**Point defects in crystals that contain selenium: distance to the site's neighbours and change in volume per atom**

This table shows the distance to the site's neighbours and change in volume per atom of 9 point defects in crystals that contain selenium. None of the values is measured: all were calculated in SevenNet with SevenNet-l3i5.

| crystal | crystal structure | defect | mean distance to neighbours (Å) | change in volume (%) |
|---|---|---|---|---|
| CdSe | wurtzite | 12.5% Nb | 2.5673 | −0.15 |
| GaCuSe2 | I-42d | Ag-doped, cell of 32 atoms | 2.6075 | 1.73 |
| ZnGeSeC | I2_12_12_1 | 25% Ga, +3% biaxial strain in the (100) plane | 1.9978 | 0.91 |
| Hg5Te3Se2 | R3m | Cd-doped, cell of 30 atoms | 2.8488 | −0.09 |
| Na6ZnSe4 | P6_3mc | Cl-doped, cell of 44 atoms | 2.9008 | 0.28 |
| SnSe2O6 | Pa-3 | In-doped, cell of 36 atoms | 2.1810 | 0.79 |
| Hg8Te7Se | Pmm2 | 6.25% Al | 2.6962 | −0.71 |
| Zn6Te2SeS3 | P3m1 | As-doped, cell of 36 atoms | 2.4202 | 0.39 |
| MgSn2Se2S | P-3m1 | Cl-doped, cell of 24 atoms | 3.0518 | 1.56 |

The distance to the site's neighbours of Cl-doped MgSn2Se2S, 3.0518 Å, is the largest in the table, while that of ZnGeSeC with 25% Ga, 1.9978 Å, is the smallest. The distance to the site's neighbours and the change in volume per atom seem to vary independently of each other in this table. Although CdSe with 12.5% Nb and Ag-doped GaCuSe2 differ little in distance to the site's neighbours (2.5673 Å against 2.6075 Å), their changes in volume per atom are clearly apart: −0.15 % against 1.73 %.